### Crystals of space group P-4m2 that contain phosphorus, calculated band gaps

Calculations with r2SCAN in GPAW gave the band gaps shown here. The set covers 11 crystals of space group P-4m2 that contain phosphorus. Structures come from an earlier relaxation with PBEsol. The mean atomic mass is not a calculated result. It follows from the formula.

```
crystal    band gap (eV)  mean atomic mass (u)
AlB3P4              0.63                    23
Al2PN               0.00                    25
AlBP2               0.87                    25
Al4AsP3             1.73                    34
Ga2PN               0.00                    46
AlGaAsP             1.51                    51
Ga4AsP3             1.71                    56
Ga3AsP2             1.65                    58
Ga2AsP              1.55                    61
In2PN               0.00                    69
GaIn2As2P           0.56                    80
```

Mean band gap: 0.00 eV for the 3 crystals that contain nitrogen, 1.28 eV for the others. Plotted against the mean atomic mass, the band gap shows no clear pattern.